The following table gives the effective electron mass and band gap for 7 crystals that contain tungsten. The values are results of r2SCAN calculations run in the unnamed plane-wave code. The crystal structures had been relaxed with PBEsol beforehand. Unlike the other columns, the mean atomic mass is derived from the formula alone and not from the calculations.

| crystal | structure | electron mass (mₑ) | mean atomic mass (u) | band gap (eV) |
|---|---|---|---|---|
| Na6WSiO8 | P2 | 3.6 | 29.9 | 3.43 |
| WSiO5 | Pm | 2.4 | 41.7 | 2.95 |
| WSnO5 | I4mm | 1.4 | 54.6 | 2.66 |
| WTeO6 | R-3 | 0.6 | 50.9 | 2.30 |
| WTeO6 | R32 | 0.5 | 50.9 | 2.21 |
| WMoO6 | Amm2 | 0.4 | 47.0 | 1.66 |
| WO3 | P6/mmm | 0.3 | 58.0 | 0.97 |

Among the entries, Na6WSiO8 has the largest effective electron mass, at 3.6 mₑ, and WO3 has the smallest effective electron mass, at 0.3 mₑ. Without exception, the crystals fall in the same sequence whether ordered by effective electron mass or by band gap.